Crystals of four elements: Young's modulus and elastic constant C33

Here are the calculated Young's modulus and elastic constant C33 of 13 crystals of four elements. Method: PET-OMAD-S, run in UPET.

```
crystal     structure  Young's modulus (GPa)  C33 (GPa)
BaScAg2Sb4       P4mm                     59       64.3
GaIn2AsP2       I-4m2                     80       94.3
Ga5SbAs2P2      I-4m2                     93       99.5
Zn3CdSe3S         R3m                     65      106.8
Ti2Ge2SeS        P4mm                    175      202.2
ZnGeSeC           R3m                    148      237.0
Y6ScAlN8         R-3m                    270      327.3
Y2ScAlN4          R3m                    285      390.0
Y2Sc2AlN5      I4/mmm                    326      395.3
HfTiVN3         P-3m1                    366      410.8
Zr3Hf2VN6        P3m1                    341      471.1
TiNbCN           P3m1                    345      539.8
Ta2W3C2N3        P3m1                    532      756.0
```

Across the table, the elastic constant C33 ranges from 64.3 GPa for BaScAg2Sb4 to 756.0 GPa for Ta2W3C2N3. The Young's modulus and the elastic constant C33 mostly go together: a higher Young's modulus usually means a higher elastic constant C33. The trend fails for GaIn2AsP2 and Zn3CdSe3S. GaIn2AsP2 has the higher Young's modulus of the two, 80 GPa against 65 GPa. Still, its elastic constant C33 is lower, at 94.3 GPa against 106.8 GPa. Crystals that contain nitrogen (7 of them) average 470.0 GPa in elastic constant C33, the rest 134.0 GPa.